Computed surface energy and minimum direct gap of films with (11-20) faces

For 17 films with (11-20) faces, the surface energy and minimum direct gap given here were computed with PBE, using VASP.

| crystal | crystal structure | film | surface energy (J/m²) | minimum direct gap (eV) |
|---|---|---|---|---|
| Ga2PN(11-20) | P3m1 | 5.3 Å | 0.54 | 1.2 |
| Si6SnC(11-20) | R3m | 3.8 Å | 0.77 | 0.6 |
| Al3GaSb3As(11-20) | R3m | 10.8 Å | 0.50 | 0.9 |
| In4AsP2N(11-20) | R3m | 10.2 Å | 0.36 | 0.4 |
| YAl3N4(11-20) | P3m1 | 4.9 Å | 1.36 | 1.6 |
| CsRbH2(11-20) | R-3m | 6.6 Å | 0.23 | 2.0 |
| Ga2BiSb(11-20) | R3m | 4.5 Å | 0.30 | 1.1 |
| GaAlAs2(11-20) | R3m | 12.2 Å | 0.65 | 1.1 |
| Ga2SbAs(11-20) | R3m | 8.5 Å | 0.44 | 0.8 |
| ZnS(11-20) | wurtzite | 7.7 Å | 0.36 | 2.7 |
| AlIn4P5(11-20) | R3m | 8.3 Å | 0.59 | 1.4 |
| Ga4InAs5(11-20) | R3m | 4.1 Å | 0.39 | 1.7 |
| ZnGeN2(11-20) | P3m1 | 6.4 Å | 1.01 | 0.4 |
| BN(11-20) | wurtzite | 5.1 Å | 2.09 | 3.9 |
| GaIn2Sb2As(11-20) | P3m1 | 6.7 Å | 0.40 | 0.7 |
| Cu3Ag2BrCl4(11-20) | R3m | 7.9 Å | −0.04 | 1.2 |
| Al4AsP3(11-20) | R3m | 9.8 Å | 0.83 | 1.2 |

Within this table there is no discernible connection between the surface energy and the minimum direct gap.